**Calculated band gaps for crystals of space group Imm2 that contain nitrogen**

This table covers band gaps for 13 crystals of space group Imm2 that contain nitrogen. The numbers come from calculations. They were run in VASP 6.6.1 with LAK. A separate method was used for the structures. They were relaxed with PBEsol first. The mean atomic mass comes straight from the chemical formula. It is not part of the calculations.

```
crystal     mean atomic mass (u)  band gap (eV)
ZrHfNbN3                      67           0.00
ZrHf2TiVN5                    62           0.00
Ga2In3AsN4                    61           0.00
HfTi2CN2                      52           0.00
AlIn2N3                       50           1.29
TiNb2CN2                      46           0.00
Al3As2N                       41           0.48
ScAlInN3                      38           2.66
AlGa2N3                       35           3.38
YScAlN3                       34           1.21
Al7As2P3N2                    33           0.89
Sc2AlN3                       26           3.00
NaNO2                         17           2.94
```

The mean band gap is 0.00 eV for the 3 crystals that contain titanium. It is 1.58 eV for the remaining ones. The band gap and the mean atomic mass tend to move in opposite directions. A larger band gap usually comes with a lower mean atomic mass.

An exception is ScAlInN3 compared with Al7As2P3N2. Its band gap is larger: 2.66 eV versus 0.89 eV. Its mean atomic mass is higher: 38 u versus 33 u. AlIn2N3 and Al3As2N break the tendency too. AlIn2N3 has the larger band gap, with 1.29 eV against 0.48 eV. Yet its mean atomic mass is higher. It is 50 u, against 41 u for Al3As2N.